For 9 crystals of space group P3m1, the table shows longitudinal speed of sound, density of states near the Fermi level and Debye temperature. These are results of PBEsol calculations run in VASP 6.6.1.

| crystal | longitudinal speed of sound (km/s) | DOS within 0.2 eV of the Fermi level (states/eV per atom) | elastic Debye temperature (K) |
|---|---|---|---|
| Si5C | 8.4 | 0.13 | 614.0 |
| Al3NiPt | 5.9 | 0.21 | 450.2 |
| Ge2PbC3 | 6.1 | 0.18 | 502.2 |
| In2SbP | 3.9 | 0.05 | 223.3 |
| Ta3VN2 | 5.7 | 0.45 | 441.1 |
| TaWMoP3 | 6.3 | 0.44 | 491.1 |
| ZrHf3Al2C2 | 5.7 | 0.31 | 449.7 |
| HfNbW2N4 | 6.2 | 0.46 | 475.2 |
| MgZnHgTe3 | 3.2 | 0.49 | 168.3 |

Si5C has the highest Debye temperature in the table, at 614.0 K, and MgZnHgTe3 the lowest, at 168.3 K. A higher Debye temperature tends to go with a higher longitudinal speed of sound, though not in every case. Ge2PbC3 goes against this. Its Debye temperature is higher than that of TaWMoP3 (502.2 K against 491.1 K), yet its longitudinal speed of sound is lower (6.1 km/s against 6.3 km/s). Mean Debye temperature: 522.0 K for the 3 crystals that contain carbon, 374.9 K for the rest.